### Mean nearest-neighbour distance, bulk modulus and elastic constant C33 calculated for crystals that contain scandium

For 18 crystals that contain scandium we calculated the mean nearest-neighbour distance, bulk modulus and elastic constant C33 with PET-OMAD-S+D3(BJ), using UPET. The results are collected in the table below.

| crystal | mean nearest-neighbour distance (Å) | bulk modulus (GPa) | C33 (GPa) |
|---|---|---|---|
| ScAl2GaN4 (R-3m) | 2.065 | 236.85 | 547 |
| Sc2Al3InN6 (P-3m1) | 2.101 | 230.18 | 508 |
| Sc5Al2N7 (R-3m) | 2.147 | 227.14 | 460 |
| Sc6AlN7 (R-3m) | 2.179 | 222.99 | 448 |
| YSc2N3 (I4/mmm) | 2.197 | 192.47 | 418 |
| Y2Sc2AlN5 (R3m) | 2.241 | 196.12 | 408 |
| YSc2N3 (P-3m1) | 2.266 | 197.91 | 408 |
| Sc3In2N5 (R-3m) | 2.243 | 198.68 | 376 |
| YScGaN3 (P3m1) | 2.219 | 194.59 | 372 |
| YSc2InN4 (I-4m2) | 2.218 | 186.74 | 361 |
| Y2ScGaN4 (R3m) | 2.267 | 187.95 | 356 |
| ScInN2 (I4_1/amd) | 2.210 | 191.73 | 346 |
| ScGa5N6 (P3m1) | 1.948 | 178.33 | 333 |
| Sc5In3N8 (P3m1) | 2.131 | 160.74 | 285 |
| ScAl2GaN4 (P-42m) | 1.925 | 182.97 | 250 |
| Sc2AlGaN4 (P3m1) | 1.961 | 164.30 | 206 |
| ScBi2SbS6 (R3m) | 2.651 | 46.13 | 63 |
| YScCl6 (R3) | 2.486 | 15.42 | 23 |

Broadly speaking, the bulk modulus follows the elastic constant C33: where one is higher, the other is usually higher. YSc2N3 (I4/mmm) and Sc3In2N5 depart from this pattern: with 418 GPa against 376 GPa, YSc2N3 (I4/mmm) has the higher elastic constant C33, yet its bulk modulus of 192.47 GPa is lower than the 198.68 GPa found for Sc3In2N5. YSc2InN4 also departs from the trend when compared with ScInN2, as it combines a higher elastic constant C33 (361 GPa versus 346 GPa) with a lower bulk modulus (186.74 GPa versus 191.73 GPa).

The calculations say nothing about the synthesisability of these crystals, some of which have been proposed only on paper.